## Elastic constant C11, elastic constant C44 and density across crystals with the Heusler structure that contain gold

This entry records elastic constant C11, elastic constant C44 and density for 8 crystals with the Heusler structure that contain gold. None of the values are measured: each comes from a PBEsol calculation in VASP 6.6.1.

```json
[
  {"crystal": "TiGaAu2", "C11 (GPa)": 150.74, "C44 (GPa)": 60, "density (g/cm³)": 13.06},
  {"crystal": "CdAg2Au", "C11 (GPa)": 112.90, "C44 (GPa)": 64, "density (g/cm³)": 12.51},
  {"crystal": "Zn2AgAu", "C11 (GPa)": 137.53, "C44 (GPa)": 64, "density (g/cm³)": 11.90},
  {"crystal": "ScAlAu2", "C11 (GPa)": 151.49, "C44 (GPa)": 37, "density (g/cm³)": 11.23},
  {"crystal": "CaCdAu2", "C11 (GPa)": 91.14, "C44 (GPa)": 31, "density (g/cm³)": 11.16},
  {"crystal": "Sc2AgAu", "C11 (GPa)": 135.25, "C44 (GPa)": 53, "density (g/cm³)": 8.59},
  {"crystal": "Mg2AgAu", "C11 (GPa)": 102.26, "C44 (GPa)": 59, "density (g/cm³)": 8.45},
  {"crystal": "Ca2AuP", "C11 (GPa)": 130.95, "C44 (GPa)": 27, "density (g/cm³)": 5.84}
]
```

By and large, the elastic constant C44 rises with the density. Crystals whose density is higher tend to have an elastic constant C44 that is higher. Compare ScAlAu2 and Mg2AgAu. Although ScAlAu2 has the higher density (11.23 g/cm³, with 8.45 g/cm³ for Mg2AgAu), its elastic constant C44 is lower, at 37 GPa against 59 GPa. For density, the extremes are TiGaAu2 at 13.06 g/cm³ and Ca2AuP at 5.84 g/cm³, the former being the highest and the latter the lowest in the set.